## Crystals of space group Pnnm: calculated minimum direct gaps

The minimum direct gaps in this table belong to 9 crystals of space group Pnnm and result from calculations with G0W0@PBE in VASP. All calculations use geometries relaxed beforehand with PBEsol. The column with the mean atomic mass follows from the formula and does not depend on the calculations.

```
crystal	mean atomic mass (u)	minimum direct gap (eV)
OsSe2	116.06	0.6
OsAs2	113.36	1.3
CaI2	97.96	5.8
RuSe2	86.34	1.0
InS	73.44	2.2
RuP2	54.34	1.5
SrCl2	52.84	7.9
CaCl2	36.99	8.7
MgCl2	31.74	7.6
```

CaCl2 has the largest minimum direct gap in the table, 8.7 eV, and OsSe2 has the smallest, 0.6 eV. Sort the table by mean atomic mass, and the minimum direct gap mostly decreases along it.

CaI2 and RuP2 go against the tendency. The mean atomic mass of CaI2 is higher (97.96 u, compared with 54.34 u), and still its minimum direct gap is larger: 5.8 eV compared with 1.5 eV. Down one group, the minimum direct gap follows no steady trend: MgCl2 7.6 eV, CaCl2 8.7 eV, SrCl2 7.9 eV. Split the table into the 3 crystals that contain chlorine and the rest. The mean minimum direct gap is 8.1 eV in the first group and 2.1 eV in the second.